This table brings together 7 silver-doped crystals and their gap between filled and empty levels and substitution energy. The numbers come from PBE calculations run in CP2K.

```
crystal   crystal structure                                                             defect  gap between filled and empty levels (eV)  substitution energy (eV)
HfTiO4                F-43m                                         Ag-doped, cell of 24 atoms                                     0.173                     13.96
HfSiO4                F-43m                                         Ag-doped, cell of 24 atoms                                     0.107                     11.98
SrTiO3     cubic perovskite                                         Ag-doped, cell of 40 atoms                                     0.000                      7.51
GeO2               P4_2/mnm  Ag-doped, −2% biaxial strain in the (001) plane, cell of 24 atoms                                     0.000                      6.56
MgTiB2O6                R-3                                         Ag-doped, cell of 40 atoms                                     0.000                      6.10
RbHfCuN2              P-4m2                                         Ag-doped, cell of 30 atoms                                     0.164                      1.38
CuP2                 P2_1/c                                         Ag-doped, cell of 24 atoms                                     0.869                      0.53
```

For these crystals, the gap between filled and empty levels and the substitution energy appear to vary independently of each other. Each defect is neutral, and its energy assumes that atoms are exchanged with the pure elements.